Here we have calculated the ionisation energy, minimum direct gap and electron affinity for 12 films with (11-20) faces, using HSE06@PBE as the method and GPAW 26.7.0 as the program, and collected the results in a table. It is important to know that the atomic positions and cell shapes came from an earlier relaxation with PBEsol.

```
crystal,crystal structure,film,ionisation energy (eV),minimum direct gap (eV),electron affinity (eV)
Pb2TeS(11-20),P3m1,6.5 Å,4.90,0.9,3.963
InAlSb2(11-20),R3m,9.0 Å,4.99,1.6,3.725
Si2Ge(11-20),P-3m1,"5.8 Å, H-capped",5.16,2.1,3.048
LaAgO2(11-20),R-3m,3.8 Å,5.58,4.2,1.564
CdPbS2(11-20),R-3m,4.0 Å,5.67,3.1,2.881
Al2AsP(11-20),P3m1,15.7 Å,5.83,2.3,3.568
AlBN2(11-20),P3m1,5.7 Å,5.95,3.6,2.400
AlIn3P4(11-20),P3m1,4.1 Å,6.14,2.8,3.389
Cs2NaBr3(11-20),P-3m1,9.5 Å,6.38,5.0,1.409
LiNbS3(11-20),R-3,6.1 Å,6.96,2.1,4.910
MgCdSeS(11-20),P3m1,4.2 Å,7.01,3.7,3.306
NaLiCl2(11-20),R-3m,9.4 Å,7.37,5.9,1.452
```

- Reading down the column, we find that the ionisation energy is highest for NaLiCl2(11-20), at 7.37 eV, and lowest for Pb2TeS(11-20), at 4.90 eV.
- As a rule of thumb for this table, a larger minimum direct gap mostly comes with a higher ionisation energy, even if not every pair of crystals follows it.
- Not every pair follows the trend, however. LaAgO2(11-20) has a larger minimum direct gap than LiNbS3(11-20), with 4.2 eV compared with 2.1 eV, but its ionisation energy of 5.58 eV is lower than the 6.96 eV of LiNbS3(11-20).